**Mean nearest-neighbour distance and surface energy of films that contain zinc**

Here are 12 films that contain zinc with their mean nearest-neighbour distance and surface energy. The values come from PET-OMAD-S calculations run in UPET.

| crystal | crystal structure | film | mean nearest-neighbour distance (Å) | surface energy (J/m²) |
|---|---|---|---|---|
| LaZnPO(101) | P4/nmm | 7.3 Å | 2.34 | 0.6 |
| Hf2ZnRe(110) | Heusler | 9.2 Å | 2.74 | 2.0 |
| Ca2ZnSn(010) | Amm2 | 8.7 Å | 2.91 | 0.7 |
| ZnCdSe2(11-20) | P3m1 | 6.3 Å | 2.45 | 0.3 |
| ZnSnO3(0001) | R-3 | 18.7 Å | 2.00 | 0.5 |
| MgZn2Te2Se(100) | Imm2 | 8.5 Å | 2.52 | 0.3 |
| Zn5Se3S2(100) | I-4m2 | 6.0 Å | 2.33 | 0.5 |
| Zn4SeS3(010) | Cm | 9.6 Å | 2.29 | 0.4 |
| ZnCu(110) | CsCl type | 14.7 Å | 2.51 | 1.3 |
| ZnCdHgTe3(11-20) | P3m1 | 9.0 Å | 2.69 | 0.2 |
| Mg2ZnSi2(001) | P2/c | 16.7 Å | 2.55 | 0.8 |
| MgZnCdTe3(10-10) | P6_3mc | 3.9 Å | 2.66 | 0.2 |

Within this table, knowing the mean nearest-neighbour distance doesn't help much in guessing the surface energy.